### Crystals that contain boron: density, formation energy and volume per atom

For 10 crystals that contain boron, we calculated density, formation energy and volume per atom with rVV10, using the unnamed code. The results are given in the following table. The mean atomic mass listed in the table is not a calculated result. It follows directly from the chemical formula.

```
crystal           density (g/cm³)  formation energy (eV/atom)  mean atomic mass (u)  volume per atom (Å³)
Cd3BN3 (P4/mmm)             6.601                      0.1244                    56                 14.02
In2B3As2N3 (R3m)            5.567                      0.1896                    45                 13.54
InB2N3 (C2/m)               4.400                     -0.3663                    30                 11.23
B6SbN5 (R32)                3.013                     -0.3299                    21                 11.79
ScBN2 (C2/m)                3.663                     -1.1662                    21                  9.50
BSbN2 (Cm)                  5.059                      0.0039                    40                 13.18
ScBN2 (Cm)                  3.541                     -1.0936                    21                  9.82
Al3B5P2N6 (P3m1)            2.158                     -0.2763                    18                 13.51
InB3P4 (Amm2)               2.857                      0.4174                    34                 19.70
ScB3P4 (Amm2)               2.381                      0.2013                    25                 17.55
```

There is a general tendency for the formation energy to be higher in crystals whose volume per atom is larger. Against this trend, Cd3BN3 has a larger volume per atom than In2B3As2N3 (14.02 Å³ versus 13.54 Å³), and still the formation energy of Cd3BN3 is lower: 0.1244 eV/atom against 0.1896 eV/atom. Of all entries, ScBN2 (C2/m) shows the smallest volume per atom, 9.50 Å³, and InB3P4 the largest, 19.70 Å³.